Minimum direct gap and electron affinity of films with (110) faces that contain sulfur

We calculate the minimum direct gap and electron affinity of 16 films with (110) faces that contain sulfur with PBE, using GPAW, and collect the results in the table below.

| crystal | crystal structure | film | minimum direct gap (eV) | electron affinity (eV) |
|---|---|---|---|---|
| SrS(110) | rock salt | 12.7 Å | 2.2 | 1.941 |
| Na2S(110) | antifluorite | 7.0 Å | 2.2 | 2.466 |
| Si4SO7(110) | – | 12 Å, S at the surface | 3.4 | 3.388 |
| Li3PSe2S2(110) | Fmm2 | 11.6 Å | 2.2 | 3.726 |
| ZnS(110) | zinc blende | 15.4 Å | 2.2 | 3.852 |
| SnS(110) | Pnma | 3.8 Å | 1.1 | 4.032 |
| InAgS2(110) | I-42d | 4.2 Å | 2.1 | 4.113 |
| Cd3Se2S(110) | Cmc2_1 | 8.5 Å | 1.6 | 4.327 |
| CdS(110) | zinc blende | 8.4 Å | 1.7 | 4.350 |
| LiPS3(110) | C2/m | 11.3 Å | 2.1 | 4.361 |
| ReMoTe2S2(110) | Imm2 | 10.2 Å | 0.3 | 4.424 |
| Cd7Se2S5(110) | – | 15 Å, Se at the surface | 1.2 | 4.507 |
| SnS2(110) | Fd-3m | 10.5 Å | 0.8 | 4.957 |
| TiS2(110) | Pca2_1 | 12.7 Å | 0.6 | 4.986 |
| HfSnS4(110) | Imma | 10.4 Å | 1.1 | 5.180 |
| HfPtSe2S2(110) | Imm2 | 15.8 Å | 0.4 | 5.333 |

For electron affinity, the values run between 1.941 eV for SrS(110) and 5.333 eV for HfPtSe2S2(110). Most crystals that have a larger minimum direct gap show a smaller electron affinity. Compare LiPS3(110) with SnS(110): LiPS3(110) has the larger minimum direct gap, 2.1 eV against 1.1 eV, while its electron affinity of 4.361 eV is larger than the 4.032 eV of SnS(110).